Point defects in crystals that contain strontium: maximum shift of a host atom and maximum gap near the Fermi level

The table below lists the maximum shift of a host atom and maximum gap near the Fermi level of 17 point defects in crystals that contain strontium. All values were calculated with PBE in VASP.

| crystal | crystal structure | defect | max. shift of a host atom (Å) | max. gap near the Fermi level (eV) |
|---|---|---|---|---|
| BaSrI2F2 | Imma | Ba-on-Sr antisite, cell of 24 atoms | 0.102 | 4.22 |
| Sr3P2O8 | R-3m | Sr vacancy (6-fold site), cell of 51 atoms | 0.111 | 5.40 |
| SrMgTeSe | R3m | Te vacancy, cell of 27 atoms | 0.602 | 1.59 |
| Sr4Se3S | Pm-3m | S vacancy, cell of 31 atoms | 0.049 | 1.98 |
| SrMg2As2 | P-3m1 | Sr interstitial, −3% biaxial strain in the (0001) plane, cell of 31 atoms | 0.274 | 1.14 |
| Sr2SnS4 | Ama2 | S-on-Sn antisite, cell of 28 atoms | 0.544 | 1.32 |
| SrZrNb2O8 | C2 | O vacancy (site 3 of 4), cell of 23 atoms | 0.394 | 2.40 |
| Sr2HfTiO6 | I4/m | Ti-on-Hf antisite, cell of 40 atoms | 0.139 | 2.56 |
| SrSnO3 | cubic perovskite | Li interstitial, cell of 41 atoms | 0.376 | 1.05 |
| Sr2TaAlO6 | Fm-3m | Sr vacancy, cell of 39 atoms | 0.076 | 3.74 |
| BaSrHfTiO6 | F-43m | Ba vacancy, cell of 39 atoms | 0.073 | 2.59 |
| SrBe3O4 | P-62c | O vacancy (3-fold site), cell of 47 atoms | 0.082 | 1.97 |
| Sr2SeS | P4/nmm | S vacancy (site 1 of 2), cell of 31 atoms | 0.031 | 1.27 |
| BaSrTi2O6 | P4mm | H interstitial, cell of 31 atoms | 0.264 | 2.09 |
| BaSrSb4O12 | P2/m | O vacancy (site 3 of 4), cell of 35 atoms | 0.219 | 1.56 |
| Sr2Li2Mg2O5 | P-3m1 | O interstitial, cell of 34 atoms | 0.680 | 3.04 |
| SrTiO3 | cubic perovskite | O interstitial, cell of 41 atoms | 0.311 | 1.18 |

For this set of crystals, the maximum shift of a host atom does not follow the maximum gap near the Fermi level in any obvious way. Of all the crystals listed, the Sr vacancy in Sr3P2O8 has the largest maximum gap near the Fermi level, at 5.40 eV. The smallest value belongs to the Li interstitial in SrSnO3, at 1.05 eV.